The table below lists the density and volume per atom of 7 crystals with the antifluorite structure that contain boron, calculated with PBE in VASP 6.6.1. The formula alone determines the mean atomic mass, so that column is not a result of the calculations.

| crystal | mean atomic mass (u) | density (g/cm³) | volume per atom (Å³) |
|---|---|---|---|
| B2F | 13.5 | 1.81 | 12.4 |
| Li2B | 8.2 | 1.00 | 13.7 |
| Nb2B | 65.5 | 7.30 | 14.9 |
| B2Te | 49.7 | 5.09 | 16.2 |
| Hf2B | 122.6 | 12.15 | 16.8 |
| Zr2B | 64.4 | 6.16 | 17.4 |
| Cs2B | 92.2 | 3.19 | 48.0 |

There is a clear tendency in the table. Crystals whose mean atomic mass is higher usually have a volume per atom that is larger. An exception is B2F: its mean atomic mass is higher than that of Li2B (13.5 u against 8.2 u), yet its volume per atom is smaller (12.4 Å³ against 13.7 Å³).

Since PBE usually gives volumes a bit larger than measured, its densities tend to be a bit too low.